Calculated volume per atom, c-axis product of resistivity and mean free path and c-axis Drude plasma energy of crystals of space group I4/mmm

Volume per atom, c-axis product of resistivity and mean free path and c-axis Drude plasma energy, calculated with PBEsol in the unnamed code, for 8 crystals of space group I4/mmm. Values are below. Mean atomic mass is not a calculated result. It follows from the formula.

| crystal | volume per atom (Å³) | mean atomic mass (u) | c-axis product of resistivity and mean free path (×10⁻¹⁶ Ω m²) | c-axis Drude plasma energy (eV) |
|---|---|---|---|---|
| TaPt2 | 15.9 | 190.37 | 14.396 | 4.32 |
| Ta2W | 16.9 | 181.91 | 8.946 | 6.15 |
| PdPt2 | 14.8 | 165.53 | 4.071 | 7.64 |
| YAu2 | 20.2 | 160.95 | 13.866 | 4.91 |
| Pd2W | 14.8 | 132.23 | 30.586 | 1.93 |
| CuAg2 | 14.9 | 93.10 | 8.360 | 8.75 |
| RbSe2 | 32.6 | 81.14 | 10.614 | 4.09 |
| TiMoGe | 15.7 | 72.15 | 11.503 | 4.36 |

For c-axis Drude plasma energy, CuAg2 is at the top with 8.75 eV and Pd2W at the bottom with 1.93 eV. Trend: higher c-axis Drude plasma energy, smaller c-axis product of resistivity and mean free path. It holds for most rows, not all. One case that does not fit: YAu2 against RbSe2. The c-axis Drude plasma energy of YAu2 is higher (4.91 eV against 4.09 eV). Its c-axis product of resistivity and mean free path is larger (13.866 ×10⁻¹⁶ Ω m² against 10.614 ×10⁻¹⁶ Ω m²).